# Results for sheets that contain bismuth: mean nearest-neighbour distance, layer spacing, band gap and energy above the bulk

We calculate mean nearest-neighbour distance, layer spacing, band gap and energy above the bulk for 7 sheets that contain bismuth with PBEsol+D3(BJ), running SIESTA 5.4.2, and list the results below.

```
crystal         form  mean nearest-neighbour distance (Å)  layer spacing (Å)  band gap (eV)  energy above the bulk (J/m²)
LiBiBr2Cl2  3 layers                               2.6558             4.8754          2.607                           0.4
BiSbSe3     2 layers                               2.8633             9.3020          0.375                           0.7
Bi2Se3      3 layers                               2.8954             9.2773          0.382                           0.8
BiSbTe2Se   3 layers                               2.9740             9.6331          0.279                           0.9
Bi3SbTe6    2 layers                               3.0485             9.9591          0.551                           0.8
BiSbTe3     3 layers                               3.0492             9.9005          0.356                           0.8
Bi2Te3      2 layers                               3.0808             9.9762          0.612                           0.8
```

Bi2Te3 has the largest layer spacing in the table, at 9.9762 Å, and LiBiBr2Cl2 the smallest, at 4.8754 Å. We see a general tendency for a larger layer spacing to go with a larger mean nearest-neighbour distance. Compare BiSbSe3 with Bi2Se3: the layer spacing of BiSbSe3 is larger (9.3020 Å against 9.2773 Å), and still its mean nearest-neighbour distance is smaller, at 2.8633 Å against 2.8954 Å.